Below are density of states near the Fermi level and work function of 10 films that contain silicon, all computed with AM05 using SIESTA. These calculations use structures relaxed with PBEsol.

| crystal | crystal structure | film | DOS within 0.2 eV of the Fermi level (states/eV per atom) | work function (eV) |
|---|---|---|---|---|
| WSi2(001) | I4/mmm | 15.6 Å | 0.35 | 4.416 |
| BaPtSi3(100) | I4mm | 8.8 Å | 0.41 | 3.375 |
| NiPtSi2(010) | Pmc2_1 | 17.3 Å | 0.42 | 4.496 |
| TiSi2(010) | Fddd | 10.2 Å | 0.53 | 4.433 |
| TiPdSi2(010) | Pmc2_1 | 14.3 Å | 0.59 | 4.502 |
| MnSi(001) | P2_13 | 6.7 Å | 0.62 | 4.146 |
| CoSi2(111) | fluorite | 9.2 Å | 0.67 | 5.099 |
| HfTiSi4(010) | Amm2 | 5.4 Å | 0.80 | 4.217 |
| Nb4CoSi(101) | P4/mcc | 7.7 Å | 1.06 | 3.742 |
| WMoSi4(100) | C2/m | 3.9 Å | 1.14 | 4.335 |

The density of states near the Fermi level and the work function show no clear relation in this table. Of all entries, CoSi2(111) has the largest work function, at 5.099 eV, and BaPtSi3(100) the smallest, at 3.375 eV.